This table gives calculated values of the change in volume per atom and distance to the site's neighbours for 6 arsenic-doped crystals, obtained with r2SCAN+D3(BJ) in the unnamed plane-wave code.

```
crystal  crystal structure                      defect  change in volume (%)  mean distance to neighbours (Å)
SnO2                  Pbcn  As-doped, cell of 24 atoms                 8.605                             2.28
MgSiO3                Pnma  As-doped, cell of 40 atoms                 6.349                             2.28
NbN              NiAs type  As-doped, cell of 36 atoms                 3.657                             2.39
Sb2S3                 Pnma  As-doped, cell of 40 atoms                 0.241                             2.69
AlSe                P6_3mc  As-doped, cell of 48 atoms                −0.364                             2.39
Bi2Te2S               R-3m  As-doped, cell of 35 atoms                −1.921                             2.79
```

Crystals with a larger distance to the site's neighbours tend to have a smaller change in volume per atom. As-doped Sb2S3 and As-doped AlSe run against this tendency. Although the distance to the site's neighbours of As-doped Sb2S3 is larger, 2.69 Å as against 2.39 Å, its change in volume per atom (0.241 %) is larger than that of As-doped AlSe (−0.364 %).